For 10 crystals that contain copper, the net spin moments per atom were calculated at the PBEsol level in VASP 6.6.1. The results are tabulated below. Unlike the other columns, the mean atomic mass came directly from the composition.

| crystal | structure | mean atomic mass (u) | net moment per atom (μB) |
|---|---|---|---|
| Co2Cu3AgSb2 | R3m | 82.5 | 0.04 |
| Zn2CdCuO4 | P3m1 | 46.3 | 0.03 |
| TiCoNiCu | P4mm | 57.3 | 0.05 |
| LiCu2F5 | Cmcm | 28.6 | 0.25 |
| TiCuF6 | P-1 | 28.2 | 0.12 |
| Mn3CuN | Pm-3m | 48.5 | 0.98 |
| Co6Cu | P-3m1 | 59.6 | 1.34 |
| Ce2CuS4 | I4/mmm | 67.4 | 0.22 |
| FeCu3 | P4/mmm | 61.6 | 0.00 |
| MnCu2PtS4 | Fmm2 | 63.2 | 0.21 |

The mean atomic mass did not follow the net spin moment per atom in any evident way. The largest net spin moment per atom in the table belonged to Co6Cu, at 1.34 μB, and the smallest to FeCu3, at 0.00 μB.